Calculated minimum direct gap and electron affinity for films with (001) faces

Each of the 14 films with (001) faces in the table was calculated with PBE in GPAW with local orbitals, and the table gives the resulting minimum direct gap and electron affinity.

```
crystal,crystal structure,film,minimum direct gap (eV),electron affinity (eV)
Si(001),Cmcm,"6.4 Å, H-capped",0.919,3.604
TiS2(001),Fd-3m,4.9 Å,0.924,5.248
CsAg2Cl3(001),–,"11 Å, Ag at the surface",1.414,5.615
ZnSnO3(001),C2/m,23.0 Å,1.511,6.126
TiO2(001),I4_1/amd,9.7 Å,1.694,4.890
GeO2(001),P4_32_12,9.1 Å,1.998,5.786
AgBr(001),rock salt,5.8 Å,2.027,4.453
K3Ag2F5(001),–,"14 Å, Ag at the surface",2.574,4.458
CsTl2Cl3(001),–,"11 Å, Tl at the surface",3.375,2.715
WPbO4(001),I4_1/a,6.1 Å,3.542,3.776
TaAlO4(001),C2/m,18.6 Å,3.668,3.348
ZrSiO4(001),I4_1/a,10.6 Å,3.878,3.613
CsRb2Cl3(001),–,"11 Å, Rb at the surface",4.298,1.486
KF(001),–,"14 Å, K at the surface",4.914,0.785
```

- As a rule, though not without exceptions, the electron affinity is smaller for crystals whose minimum direct gap is larger.
- The tendency does not hold for GeO2(001) and Si(001). Although the minimum direct gap of GeO2(001) is larger (1.998 eV compared with 0.919 eV), its electron affinity of 5.786 eV is larger than the 3.604 eV of Si(001).
- Among these crystals, ZnSnO3(001) has the largest electron affinity, 6.126 eV, and KF(001) has the smallest, 0.785 eV.